**Calculated elastic constant C13, lattice parameter a, Young's modulus and elastic constant C11 of crystals of space group P3m1 that contain carbon**

The table below lists elastic constant C13, lattice parameter a, Young's modulus and elastic constant C11 for 16 crystals of space group P3m1 that contain carbon. All values were calculated at the MACE-MPA-0 level with MACE.

```json
[
  {"crystal": "SiGePbC", "C13 (GPa)": 39, "a (Å)": 3.8029, "Young's modulus (GPa)": 55.1, "C11 (GPa)": 104},
  {"crystal": "Ge3Sn2C", "C13 (GPa)": 41, "a (Å)": 3.9377, "Young's modulus (GPa)": 61.0, "C11 (GPa)": 89},
  {"crystal": "Si2Ge2SnC", "C13 (GPa)": 49, "a (Å)": 3.7921, "Young's modulus (GPa)": 90.5, "C11 (GPa)": 138},
  {"crystal": "Si3Sn2C3", "C13 (GPa)": 61, "a (Å)": 3.5335, "Young's modulus (GPa)": 92.8, "C11 (GPa)": 147},
  {"crystal": "Si7C5", "C13 (GPa)": 62, "a (Å)": 3.0846, "Young's modulus (GPa)": 225.9, "C11 (GPa)": 262},
  {"crystal": "NbSi3Ge2C2", "C13 (GPa)": 83, "a (Å)": 3.0967, "Young's modulus (GPa)": 108.8, "C11 (GPa)": 205},
  {"crystal": "ZrHfCN", "C13 (GPa)": 104, "a (Å)": 3.2304, "Young's modulus (GPa)": 339.4, "C11 (GPa)": 467},
  {"crystal": "TiTa2VC2", "C13 (GPa)": 113, "a (Å)": 3.0667, "Young's modulus (GPa)": 205.1, "C11 (GPa)": 406},
  {"crystal": "TiNb2SiC4", "C13 (GPa)": 124, "a (Å)": 3.3364, "Young's modulus (GPa)": 124.3, "C11 (GPa)": 234},
  {"crystal": "NbGeC2", "C13 (GPa)": 124, "a (Å)": 3.2943, "Young's modulus (GPa)": 130.1, "C11 (GPa)": 269},
  {"crystal": "TiVCN", "C13 (GPa)": 159, "a (Å)": 2.9441, "Young's modulus (GPa)": 371.9, "C11 (GPa)": 515},
  {"crystal": "Ta2NbVC2", "C13 (GPa)": 162, "a (Å)": 3.0938, "Young's modulus (GPa)": 290.4, "C11 (GPa)": 451},
  {"crystal": "Zr2HfCN2", "C13 (GPa)": 164, "a (Å)": 3.2728, "Young's modulus (GPa)": 402.6, "C11 (GPa)": 472},
  {"crystal": "HfTa4NbC2N4", "C13 (GPa)": 167, "a (Å)": 3.0129, "Young's modulus (GPa)": 319.1, "C11 (GPa)": 547},
  {"crystal": "Ta3Nb4WC4", "C13 (GPa)": 179, "a (Å)": 3.1285, "Young's modulus (GPa)": 295.2, "C11 (GPa)": 459},
  {"crystal": "Ti3W3C2N4", "C13 (GPa)": 209, "a (Å)": 3.0338, "Young's modulus (GPa)": 220.7, "C11 (GPa)": 400}
]
```

The lattice parameter a ranges from 2.9441 Å for TiVCN to 3.9377 Å for Ge3Sn2C. There is a tendency for the lattice parameter a to be smaller in crystals whose elastic constant C11 is higher, with some exceptions. A counterexample is Zr2HfCN2 against Si7C5: its elastic constant C11 is higher (472 GPa against 262 GPa), but its lattice parameter a of 3.2728 Å is larger than the 3.0846 Å of Si7C5. The mean lattice parameter a is 3.7544 Å over the 3 crystals that contain tin and 3.1845 Å over all other entries.